**Calculated maximum instantaneous d-shell moment and maximum lasting d-shell moment of crystals of space group P-3m1**

Here the calculated maximum instantaneous d-shell moment and maximum lasting d-shell moment are shown for 10 crystals of space group P-3m1. The values come from PBEsol+DMFT calculations carried out in w2dynamics 1.1.5 on the bands of Quantum ESPRESSO 7.5. The calculations start from structures that were relaxed earlier with r2SCAN. DMFT describes the paramagnet at 600 K. No calculation is involved in the mean atomic mass, which is obtained from the formula.

```
crystal,max. instantaneous moment of a d shell (μB),max. lasting moment of a d shell (μB),mean atomic mass (u)
Ti3SbO2,1.62,0.31,49.6
Al3Co2,1.33,0.19,39.8
In3Ni2,0.95,0.03,92.4
AlGa2Co2,1.36,0.20,56.9
Ti3PO2,1.60,0.39,34.4
Ba3CaRu2Se9,1.48,0.23,91.0
BaSrNi2S6,1.10,0.05,53.5
BaSr2Fe3O9,3.92,3.76,41.6
Ti3NO2,1.61,0.42,31.6
Ti3AsO2,1.59,0.30,41.8
```

The largest maximum instantaneous d-shell moment in the table belongs to BaSr2Fe3O9 (3.92 μB), and the smallest to In3Ni2 (0.95 μB). Across most of the table, the crystals with a larger maximum instantaneous d-shell moment are also the ones with a larger maximum lasting d-shell moment.

Ti3PO2 and Ti3SbO2 are one counterexample. The maximum instantaneous d-shell moment of Ti3SbO2 (1.62 μB) is larger than that of Ti3PO2 (1.60 μB), but the maximum lasting d-shell moment of Ti3SbO2 (0.31 μB) is smaller than that of Ti3PO2 (0.39 μB). In the series Ti3NO2 1.61 μB, Ti3PO2 1.60 μB, Ti3AsO2 1.59 μB, Ti3SbO2 1.62 μB, only one element changes, moving down a group of the periodic table, but the maximum instantaneous d-shell moment neither rises nor falls all the way. If only the 5 crystals that contain oxygen are considered, the mean maximum instantaneous d-shell moment is 2.07 μB. The remaining crystals give a mean of 1.24 μB.